# Computed net spin moment per atom, degree of spin polarisation near the Fermi level and formation energy for crystals that contain nickel

For 15 crystals that contain nickel, we calculated the net spin moment per atom, degree of spin polarisation near the Fermi level and formation energy. The calculations used LDA and were carried out in SIESTA. The calculations did not produce the mean atomic mass. It follows from the formula of each crystal.

```
crystal             net moment per atom (μB)  mean atomic mass (u)  degree of spin polarisation (%)  formation energy (eV/atom)
FeNiPt2Si2 (R-3m)                       0.52                    93                             38.4                      -0.233
FeNi2Pd (R3m)                           1.03                    70                             62.6                       0.086
Mn2Fe4CoNi (R3m)                        1.47                    56                              3.1                       0.122
FeCoNi (Imm2)                           1.45                    58                             29.8                       0.020
Mn2FeNi (P4/mmm)                        1.68                    56                             14.9                       0.165
NiAu (P6/mmm)                           0.18                   128                             41.9                       0.396
FeCoNi (C2/m)                           1.27                    58                              5.0                       0.025
Fe4CoNiPt2 (R3m)                        1.77                    91                             65.8                       0.046
MnNi3 (P-6m2)                           0.29                    58                             19.2                       0.019
CoNiPd2 (Pmmm)                          0.78                    83                             68.6                       0.081
CoNi2 (CdI2 type)                       0.93                    59                             71.0                      -0.002
FeCo2Ni (P2/m)                          1.51                    58                             28.3                      -0.001
CoNi2Pd3 (C2/m)                         0.70                    83                             73.6                       0.102
Ni3Pd (Cu3Au type)                      0.55                    71                             75.8                       0.065
Fe2CoNiB2 (Fmm2)                        0.54                    42                             31.9                      -0.377
```

Look down the table, and a pattern appears. A higher degree of spin polarisation near the Fermi level generally goes with a higher mean atomic mass. The tendency does not hold for CoNi2 and FeNiPt2Si2. Of the two, CoNi2 has the higher degree of spin polarisation near the Fermi level, at 71.0 % compared with 38.4 %. But its mean atomic mass of 59 u is lower than the 93 u of FeNiPt2Si2. Split the table in two. The 4 crystals that contain palladium average 70.1 % in degree of spin polarisation near the Fermi level, and the remaining ones average 31.8 %. The degree of spin polarisation near the Fermi level spans a range from 3.1 % for Mn2Fe4CoNi to 75.8 % for Ni3Pd.